Values of mean nearest-neighbour distance and density obtained for crystals of space group P-3m1

The following table contains the mean nearest-neighbour distance and density of 7 crystals of space group P-3m1. These values were obtained by calculation with HSE06, run in the unnamed plane-wave code. Unlike the other columns, the mean atomic mass was taken from the formula rather than calculated.

| crystal | mean nearest-neighbour distance (Å) | mean atomic mass (u) | density (g/cm³) |
|---|---|---|---|
| MgCdTe2 | 2.996 | 97.98 | 5.968 |
| Ta4W5 | 2.722 | 182.56 | 18.199 |
| BaSrO2 | 2.642 | 64.24 | 5.731 |
| Al3Ni2Ru | 2.500 | 49.90 | 6.762 |
| Ca2SF2 | 2.446 | 30.04 | 2.863 |
| La2O3 | 2.430 | 65.16 | 6.626 |
| Ti3AsO2 | 2.204 | 41.75 | 5.911 |

Crystals with a higher mean atomic mass tended to have a larger mean nearest-neighbour distance as well. This tendency did not hold for La2O3 and Al3Ni2Ru. Although La2O3 had the higher mean atomic mass (65.16 u against 49.90 u), its mean nearest-neighbour distance of 2.430 Å was smaller than the 2.500 Å of Al3Ni2Ru. Of the crystals in the table, MgCdTe2 had the largest mean nearest-neighbour distance, at 2.996 Å, and Ti3AsO2 the smallest, at 2.204 Å.